The density of states near the Fermi level, degree of spin polarisation near the Fermi level and maximum atomic spin moment in this table come from LDA calculations in FLEUR MaX-R8.1 and cover 10 crystals with the cubic perovskite structure. Before these calculations, the structures had been relaxed with PBEsol.

\begin{tabular}{lrrr}
\hline
crystal & DOS within 0.2 eV of the Fermi level (states/eV per atom) & degree of spin polarisation (\%) & max. spin moment of an atom (μB) \\
\hline
PrGaO3 & 2.075 & 100.00 & 2.0 \\
SrFeO3 & 0.240 & 32.46 & 2.6 \\
NdGaO3 & 1.910 & 100.00 & 3.0 \\
SmNiO3 & 1.822 & 89.48 & 5.2 \\
LaFeS3 & 0.831 & 71.79 & 2.1 \\
CeVO3 & 1.678 & 69.06 & 0.9 \\
NdVO3 & 2.162 & 81.47 & 3.3 \\
CeGaO3 & 1.963 & 100.00 & 1.0 \\
KCoF3 & 0.903 & 98.85 & 2.6 \\
KCrF3 & 0.186 & 100.00 & 3.4 \\
\hline
\end{tabular}

Maximum atomic spin moment ranges from 0.9 μB for CeVO3 up to 5.2 μB for SmNiO3. I looked for a link between density of states near the Fermi level and maximum atomic spin moment here and did not find a clear one.